# Calculated net spin moment per atom and mean nearest-neighbour distance for films with (111) faces

Here are 12 films with (111) faces, each with its net spin moment per atom and mean nearest-neighbour distance. None of these numbers is measured. They come from PBEsol calculations that I ran in VASP.

```
crystal      crystal structure                     film  net moment per atom (μB)  mean nearest-neighbour distance (Å)
CoAu(111)                    –   8 Å, Au at the surface                      0.83                                 2.40
Co(111)                    fcc                   22.1 Å                      1.63                                 2.43
Co3Pd2(111)                  –  10 Å, Pd at the surface                      1.10                                 2.44
FeCo(111)                    –   8 Å, Fe at the surface                      2.02                                 2.44
Fe2Co3(111)                  –  10 Å, Fe at the surface                      1.90                                 2.44
GaNi3(111)          Cu3Au type                    6.1 Å                      0.19                                 2.45
Fe3Ni(111)          Cu3Au type                    8.1 Å                      1.96                                 2.45
TiCo3(111)          Cu3Au type                    6.1 Å                      0.74                                 2.47
VPt3(111)           Cu3Au type                    6.7 Å                      0.21                                 2.67
Fe2Au(111)                   –   7 Å, Fe at the surface                      2.00                                 2.69
Fe2Au3(111)                  –  12 Å, Fe at the surface                      1.19                                 2.70
GdPd3(111)          Cu3Au type                    7.1 Å                      1.76                                 2.83
```

Knowing the mean nearest-neighbour distance of a crystal in this table does not help much in guessing its net spin moment per atom. GdPd3(111) has the largest mean nearest-neighbour distance here (2.83 Å), while CoAu(111) sits at the other end with 2.40 Å.